For 10 point defects in crystals that contain aluminium, the table reports the distance to the site's neighbours and change in volume per atom. All entries come from EAM calculations that we run in LAMMPS 22 Jul 2025.

\begin{tabular}{lrrrr}
\hline
crystal & crystal structure & defect & mean distance to neighbours (Å) & change in volume (\%) \\
\hline
Ta2Al5Ag & P4/mmm & Cu-doped, cell of 32 atoms & 2.822 & 0.12 \\
TaAlCo2 & Heusler & W-doped, cell of 32 atoms & 2.609 & -0.05 \\
Al2Pt & antifluorite & Pb-doped, cell of 24 atoms & 2.789 & 5.13 \\
Al6Ag & C2/m & 16.7\% Pb & 3.247 & 18.68 \\
AlNiCu2 & P2/m & 6.25\% Au, +3.6\% biaxial strain in the (010) plane & 2.672 & 1.10 \\
Al7Cu & P2/m & Pb-doped, cell of 32 atoms & 3.006 & 3.76 \\
AlPt & P2\_13 & Co-doped, cell of 64 atoms & 2.600 & -0.40 \\
Al2Cu & antifluorite & 25\% Co & 2.533 & -0.29 \\
Al & I4/mmm & Pb-doped, cell of 36 atoms & 3.032 & 3.86 \\
Al5Cu3 & Pm & 8.33\% Ag & 2.811 & 0.95 \\
\hline
\end{tabular}

The largest distance to the site's neighbours belongs to Al6Ag with 16.7% Pb (3.247 Å) and the smallest distance to the site's neighbours to Al2Cu with 25% Co (2.533 Å). The change in volume per atom and the distance to the site's neighbours follow a common trend: where the change in volume per atom is larger, the distance to the site's neighbours is usually larger too. Pb-doped Al2Pt and Cu-doped Ta2Al5Ag illustrate a departure: the change in volume per atom is 5.13 % for Pb-doped Al2Pt and 0.12 % for Cu-doped Ta2Al5Ag, but the distance to the site's neighbours of Pb-doped Al2Pt (2.789 Å) is smaller than that of Cu-doped Ta2Al5Ag (2.822 Å).